### A comparison of point defects in crystals that contain germanium by change in volume per atom and distance to the site's neighbours

For this report I calculated the change in volume per atom and distance to the site's neighbours of 11 point defects in crystals that contain germanium with PET-OMAD-S, using UPET, and the results are collected in the table.

```
crystal	crystal structure	defect	change in volume (%)	mean distance to neighbours (Å)
Ge7Sn	R3m	Sb-doped, cell of 32 atoms	1.96	2.6591
Si5Ge3	R3m	Sb-doped, cell of 32 atoms	1.62	2.5774
MgScGe2	Amm2	14.3% Na	1.43	2.9390
Na2Ge3P3	C2/m	Sn-doped, cell of 48 atoms	1.02	2.6682
Si4Ge	Cm	Al-doped, cell of 30 atoms	0.93	2.4316
GeSn2C	P-4m2	Sb-doped, cell of 32 atoms	0.44	2.4289
TiSiGe	F222	12.5% Nb	0.43	2.7323
Mo5Ge3	I4/mcm	8.33% As	0.07	2.6328
Ge4Sn2Te3Se3	Cm	16.7% Sb	-0.93	2.9345
Ge	diamond	B-doped, cell of 54 atoms	-2.02	2.1407
Ca2CdGe	Fmmm	25% Hf	-5.92	3.3658
```

I found the largest change in volume per atom for Sb-doped Ge7Sn, at 1.96 %, while the smallest belongs to Ca2CdGe with 25% Hf, at −5.92 %. As far as this table shows, the distance to the site's neighbours does not follow the change in volume per atom in any obvious way.